### Crystals that contain titanium: formation energy and density of states near the Fermi level

For 10 crystals that contain titanium, formation energy and density of states near the Fermi level were computed at the PBEsol level using Quantum ESPRESSO 7.5 and are summarized in the table. The mean atomic masses listed are formula-based values, not calculation results.

| crystal | structure | formation energy (eV/atom) | mean atomic mass (u) | DOS within 0.2 eV of the Fermi level (states/eV per atom) |
|---|---|---|---|---|
| TiNb2Ru3 | P4/mmm | -0.373 | 89 | 0.9 |
| TiMoSi2 | Pmn2_1 | -0.595 | 50 | 0.5 |
| TiPtSiP | P4/nmm | -0.590 | 76 | 0.5 |
| Hf2Ti2MoN5 | I4mm | -1.616 | 62 | 0.4 |
| TiPtSi2 | Pmn2_1 | -0.651 | 75 | 0.4 |
| TiZn2Ni | Heusler | -0.246 | 59 | 0.5 |
| HfTiSi2 | Pmc2_1 | -0.848 | 71 | 0.3 |
| TiCuN2 | P6_3/mmc | -0.404 | 35 | 0.7 |
| Hf3TiC4 | Cmmm | -0.957 | 79 | 0.1 |
| TiW6 | C2/m | -0.068 | 164 | 0.5 |

The data show a general trend of formation energy rising with density of states near the Fermi level. TiCuN2 deviates from this trend: its density of states near the Fermi level (0.7 states/eV per atom) exceeds that of TiW6 (0.5 states/eV per atom), yet its formation energy (-0.404 eV/atom) is lower than that of TiW6 (-0.068 eV/atom). Mean density of states near the Fermi level: 0.3 states/eV per atom for the 3 crystals that contain hafnium, 0.6 states/eV per atom for the rest. The highest density of states near the Fermi level is found for TiNb2Ru3, the lowest density of states near the Fermi level for Hf3TiC4.